The table lists the volume per atom, formation energy and density of 11 crystals of space group I-42m. All values were calculated with SevenNet-l3i5 in SevenNet 0.13.0.

| crystal | volume per atom (Å³) | formation energy (eV/atom) | density (g/cm³) |
|---|---|---|---|
| Hg4TeS3 | 29.2 | −0.117 | 7.28 |
| NaScHf2O6 | 12.5 | −3.128 | 6.91 |
| Hf3SnS8 | 21.0 | −1.068 | 6.00 |
| ZrHf3S8 | 20.8 | −1.331 | 5.87 |
| LaYAl2O6 | 10.8 | −3.282 | 5.82 |
| Hf3TiS8 | 20.3 | −1.260 | 5.72 |
| KLaNb2O6 | 13.4 | −2.649 | 5.69 |
| KLaTi2O6 | 12.2 | −3.014 | 5.05 |
| SrTiAl2O6 | 10.2 | −2.802 | 4.66 |
| CdCu2SnS4 | 21.8 | −0.422 | 4.64 |
| Zr3HfS8 | 21.2 | −1.331 | 4.63 |

The formation energy is highest for Hg4TeS3 and lowest for LaYAl2O6. The values are −0.117 eV/atom and −3.282 eV/atom. The table shows a trend. Where the volume per atom is larger, the formation energy is mostly higher.

The trend does not hold for NaScHf2O6 and SrTiAl2O6. Volume per atom: 12.5 Å³ for NaScHf2O6, 10.2 Å³ for SrTiAl2O6. Formation energy: −3.128 eV/atom for NaScHf2O6, −2.802 eV/atom for SrTiAl2O6. So NaScHf2O6 has the larger volume per atom, but its formation energy is lower. For the 6 crystals that contain sulfur, the formation energy averages −0.921 eV/atom. For the remaining crystals it averages −2.975 eV/atom.